### Mean nearest-neighbour distance, density of states near the Fermi level and work function of single layers

We calculated the mean nearest-neighbour distance, density of states near the Fermi level and work function of 9 single layers with WC, using SIESTA 5.4.2. The results are listed below.

| crystal | mean nearest-neighbour distance (Å) | DOS within 0.2 eV of the Fermi level (states/eV per atom) | work function (eV) |
|---|---|---|---|
| ReSeS | 2.451 | 0.7 | 4.283 |
| NiBi2Te4 | 2.895 | 0.8 | 4.402 |
| TiTe2 | 2.768 | 0.5 | 4.900 |
| VMoTe4 | 2.700 | 0.7 | 4.926 |
| HfNbSe4 | 2.626 | 0.4 | 5.073 |
| V2SnS6 | 2.411 | 0.7 | 5.871 |
| NbMoS4 | 2.425 | 0.5 | 6.104 |
| NbSnS4 | 2.506 | 0.6 | 6.161 |
| CoNiO4 | 1.864 | 0.4 | 7.789 |

- Compared pair by pair, the crystal whose mean nearest-neighbour distance is larger usually has the smaller work function.
- The tendency does not hold for VMoTe4 and ReSeS. Although VMoTe4 has a larger mean nearest-neighbour distance (2.700 Å against 2.451 Å), its work function of 4.926 eV is larger than the 4.283 eV of ReSeS.
- The mean nearest-neighbour distance hardly separates ReSeS (2.451 Å) from NbMoS4 (2.425 Å). Their work functions, 4.283 eV and 6.104 eV, are clearly apart.